Using PET-OMAD-S as implemented in UPET 0.3.1, the longitudinal speed of sound and c-axis lattice thermal conductivity at 300 K of 9 crystals of space group R3m that contain antimony were calculated. The results are shown below.

| crystal | longitudinal speed of sound (km/s) | c-axis lattice thermal conductivity at 300 K (W/(m K)) |
|---|---|---|
| Al5Sb4As | 4.73 | 21 |
| AlGaSbAs | 4.49 | 23 |
| Ga5Sb4As | 3.97 | 15 |
| AlGa3InSb5 | 3.86 | 8 |
| AlGa2In2Sb5 | 3.71 | 7 |
| Ga3In2Sb5 | 3.64 | 6 |
| AlIn4Sb5 | 3.61 | 7 |
| Ga2In5Sb7 | 3.54 | 7 |
| In5Sb4As | 3.53 | 8 |

Among these crystals, Al5Sb4As has the highest longitudinal speed of sound, at 4.73 km/s, and In5Sb4As the lowest, at 3.53 km/s. Taken as a whole, the table shows a tendency for the c-axis lattice thermal conductivity at 300 K to be higher in crystals whose longitudinal speed of sound is higher. For Ga3In2Sb5 (longitudinal speed of sound 3.64 km/s, c-axis lattice thermal conductivity at 300 K 6 W/(m K)) and In5Sb4As (longitudinal speed of sound 3.53 km/s, c-axis lattice thermal conductivity at 300 K 8 W/(m K)), the tendency fails: the higher longitudinal speed of sound belongs to Ga3In2Sb5, yet its c-axis lattice thermal conductivity at 300 K is lower.